Calculated shear modulus, bulk modulus and Debye temperature for crystals that contain calcium

The table lists the shear modulus, bulk modulus and Debye temperature of 9 crystals that contain calcium, all calculated with PBE in VASP.

```
crystal	structure	shear modulus (GPa)	bulk modulus (GPa)	elastic Debye temperature (K)
Sr3Ca5	I4/mmm	7.2	15	172
SrCa3	Cu3Au type	7.7	15	187
Ca2ZnCdSe4	P4/mmm	28.1	53	274
Ca3GeP	Pm-3m	21.9	36	318
CaZn3O4	Amm2	26.1	100	339
CaGa2P2	P6_3/mmc	46.7	63	418
CaMgSi	half-Heusler	29.6	44	430
CaSnO3	R-3	55.1	121	462
CaTiSO2	P3m1	43.8	112	484
```

Crystals with a higher Debye temperature tend to have a higher shear modulus as well. Ca3GeP and Ca2ZnCdSe4 provide a counterexample. The Debye temperature of Ca3GeP is higher (318 K against 274 K), but the shear modulus of Ca3GeP is lower (21.9 GPa against 28.1 GPa). Among the crystals, 3 contain oxygen. Their shear modulus averages 41.7 GPa, while that of the others averages 23.5 GPa. At 55.1 GPa, the shear modulus of CaSnO3 is the highest in the table. At the other end stands Sr3Ca5, whose shear modulus of 7.2 GPa is the lowest.